**Table of surface energy and mean nearest-neighbour distance for films with (10-11) faces**

Calculated values of the surface energy and mean nearest-neighbour distance for 11 films with (10-11) faces are collected in the table. The calculations used EAM in LAMMPS.

```json
[
  {"crystal": "Ag(10-11)", "crystal structure": "P6_3/mmc", "film": "6.6 Å", "surface energy (J/m²)": 0.7, "mean nearest-neighbour distance (Å)": 2.854},
  {"crystal": "MgAl2(10-11)", "crystal structure": "P-3m1", "film": "5.1 Å", "surface energy (J/m²)": 0.7, "mean nearest-neighbour distance (Å)": 2.823},
  {"crystal": "Ag6Au7(10-11)", "crystal structure": "R-3m", "film": "13.9 Å", "surface energy (J/m²)": 0.9, "mean nearest-neighbour distance (Å)": 2.732},
  {"crystal": "AgAu(10-11)", "crystal structure": "R-3m", "film": "7.5 Å", "surface energy (J/m²)": 1.0, "mean nearest-neighbour distance (Å)": 2.771},
  {"crystal": "AgAu4(10-11)", "crystal structure": "R-3m", "film": "7.4 Å", "surface energy (J/m²)": 1.1, "mean nearest-neighbour distance (Å)": 2.746},
  {"crystal": "AlCu(10-11)", "crystal structure": "R-3m", "film": "7.2 Å", "surface energy (J/m²)": 1.3, "mean nearest-neighbour distance (Å)": 2.448},
  {"crystal": "Cu3Pd2(10-11)", "crystal structure": "R-3m", "film": "4.7 Å", "surface energy (J/m²)": 1.7, "mean nearest-neighbour distance (Å)": 2.473},
  {"crystal": "FeNi(10-11)", "crystal structure": "R-3m", "film": "8.5 Å", "surface energy (J/m²)": 1.7, "mean nearest-neighbour distance (Å)": 2.482},
  {"crystal": "Ni(10-11)", "crystal structure": "hcp", "film": "7.5 Å", "surface energy (J/m²)": 1.8, "mean nearest-neighbour distance (Å)": 2.451},
  {"crystal": "Fe3Ni2(10-11)", "crystal structure": "R-3m", "film": "9.9 Å", "surface energy (J/m²)": 1.9, "mean nearest-neighbour distance (Å)": 2.412},
  {"crystal": "FeNi2Pt2(10-11)", "crystal structure": "R-3m", "film": "4.6 Å", "surface energy (J/m²)": 2.2, "mean nearest-neighbour distance (Å)": 2.456}
]
```

On the whole, the surface energy is lower where the mean nearest-neighbour distance is larger. FeNi2Pt2(10-11) goes against this tendency. Its mean nearest-neighbour distance is larger than that of AlCu(10-11) (2.456 Å against 2.448 Å), yet its surface energy, 2.2 J/m², is higher than the 1.3 J/m² of AlCu(10-11).

With almost equal mean nearest-neighbour distance, 2.448 Å for AlCu(10-11) and 2.456 Å for FeNi2Pt2(10-11), the two crystals still differ clearly in surface energy, 1.3 J/m² against 2.2 J/m². For the mean nearest-neighbour distance, the extremes are Ag(10-11) at 2.854 Å and Fe3Ni2(10-11) at 2.412 Å.